## Computed distance to the site's neighbours and maximum atomic spin moment of selected point defects in crystals that contain tungsten

This table lists the distance to the site's neighbours and maximum atomic spin moment of 9 point defects in crystals that contain tungsten, calculated with PBE in VASP.

```
crystal,crystal structure,defect,mean distance to neighbours (Å),max. spin moment of an atom (μB)
CrW2MoN4,P-3m1,"Mn-doped, cell of 32 atoms",2.25,3.2
HfWO4,Cmmm,"Cr-doped, cell of 24 atoms",2.06,2.9
NiWO4,P2/c,"Cr-doped, cell of 24 atoms",2.00,2.7
W,bcc,6.25% Co,2.73,1.4
Co6WMo,P-6m2,5.56% Ni,2.54,0.4
WMoO6,P4mm,4.17% N,1.80,0.4
Mn2WSn,Heusler,25% Ti,2.67,0.3
W2MoSeS5,–,"Bi-doped, sheet, cell of 27 atoms",2.90,0.2
MgZnW2O8,P2,"Nb-doped, cell of 24 atoms",2.03,0.1
```

These data do not suggest a clear dependence of the distance to the site's neighbours on the maximum atomic spin moment.